# Table of change in volume per atom, substitution energy and distance to the site's neighbours for point defects in crystals that contain sulfur

I computed the change in volume per atom, substitution energy and distance to the site's neighbours of 16 point defects in crystals that contain sulfur at the PBE level with VASP, and the table below summarizes the values.

```
crystal     crystal structure                      defect  change in volume (%)  substitution energy (eV)  mean distance to neighbours (Å)
Sn2SeS3                  Imm2   I-doped, cell of 24 atoms                  2.33                      0.18                             3.08
CdHgTeS                    P2  Bi-doped, cell of 24 atoms                  0.17                      1.09                             2.97
Sn2Pb3SeS4                 Cm  Bi-doped, cell of 30 atoms                  0.17                      0.67                             2.94
GaInCu2S4                 I-4  Pb-doped, cell of 32 atoms                  5.65                      1.82                             2.79
CuSbS2                   Pnma  Pb-doped, cell of 32 atoms                  1.34                     -0.23                             2.78
NaNbS2               P6_3/mmc  Mg-doped, cell of 32 atoms                 -0.86                      1.20                             2.75
SnSeS                      C2  As-doped, cell of 24 atoms                  0.33                      1.61                             2.72
Lu2CdS4                spinel  Bi-doped, cell of 28 atoms                  2.10                      1.95                             2.70
AlInS3                    R32  Sn-doped, cell of 30 atoms                  0.89                      0.90                             2.70
Ga3SbS4                I4/mmm  As-doped, cell of 32 atoms                 -1.00                      0.26                             2.68
Zn5HgSe3S3               P3m1  Sb-doped, cell of 36 atoms                  1.79                      1.85                             2.67
ScVSi2S2                 P4mm  Ti-doped, cell of 24 atoms                  1.01                     -1.42                             2.63
MgHgS2                    R3m  As-doped, cell of 28 atoms                  1.11                      2.73                             2.59
S                      P3_121  Bi-doped, cell of 27 atoms                  3.34                      0.44                             2.57
NiPS                    P2_13  Br-doped, cell of 24 atoms                  2.50                      1.26                             2.46
GaCuTeS            I2_12_12_1  As-doped, cell of 32 atoms                  0.73                      0.97                             2.42
```

- Pb-doped GaInCu2S4 has the largest change in volume per atom in the table, at 5.65 %, while the smallest change in volume per atom, -1.00 %, belongs to As-doped Ga3SbS4.
- I could not identify a clear trend linking the changes in volume per atom to the substitution energies in this set.
- Averaged over the 3 crystals that contain copper, the change in volume per atom is 2.57 %. For the remaining crystals, the mean is 1.07 %.